The table lists the band gaps of 6 crystals of space group P3m1, as calculated with PBEsol+D3(BJ)+SOC in GPAW. The crystal structures had been relaxed beforehand with PBEsol. The mean atomic mass was obtained from the formula, not from the calculations.

| crystal | band gap (eV) | mean atomic mass (u) |
|---|---|---|
| ZnSiSb2 | 0.00 | 84.25 |
| AlGaInSb3 | 0.00 | 96.13 |
| ZnSiN2 | 0.75 | 30.37 |
| AlGaIn2N4 | 0.61 | 47.80 |
| GaInN2 | 0.31 | 53.14 |
| ZnCdSe2 | 0.51 | 83.93 |

Where the band gap is larger, the mean atomic mass is usually lower. An exception is seen for ZnCdSe2 and GaInN2: ZnCdSe2 has the larger band gap of the two (0.51 eV against 0.31 eV), yet its mean atomic mass is higher (83.93 u against 53.14 u). A mean band gap of 0.56 eV is found for the 3 crystals that contain nitrogen. For the others, the mean is 0.17 eV.